Below are the band gap, effective electron mass, volume per atom and formation energy of 8 crystals that contain zinc. All values come from calculations with r2SCAN+rVV10 in the unnamed code.

| crystal | band gap (eV) | electron mass (mₑ) | volume per atom (Å³) | formation energy (eV/atom) |
|---|---|---|---|---|
| Y2ZnNiO6 (R-3) | 1.619 | 2.302 | 10.6 | -2.604 |
| ZnPbF4 (Cmc2_1) | 4.988 | 0.843 | 13.6 | -2.606 |
| ZnSnO2 (P2_1/m) | 1.176 | 0.380 | 14.7 | -1.382 |
| MgZnSn2O4 (P4mm) | 1.567 | 0.367 | 14.4 | -1.662 |
| ScZnInO4 (R3m) | 2.298 | 0.285 | 12.5 | -2.474 |
| Mg4ZnCd2O7 (Cm) | 1.865 | 0.279 | 10.5 | -2.251 |
| ZnCd2S3 (Imm2) | 1.749 | 0.164 | 23.0 | -0.892 |
| Zn4CdSe2S3 (R3m) | 1.823 | 0.157 | 21.6 | -0.893 |

- On the whole, the formation energy and the volume per atom rise together: where the formation energy is higher, the volume per atom is mostly larger too.
- An exception can be seen in Mg4ZnCd2O7 and ZnPbF4. With a formation energy of -2.251 eV/atom against -2.606 eV/atom, Mg4ZnCd2O7 has the higher formation energy, and still its volume per atom is smaller: 10.5 Å³ against 13.6 Å³ for ZnPbF4.
- Among the crystals, 5 contain oxygen. Their mean volume per atom is 12.5 Å³, while the other crystals have a mean of 19.4 Å³.
- The volume per atom ranges from 10.5 Å³ for Mg4ZnCd2O7 to 23.0 Å³ for ZnCd2S3.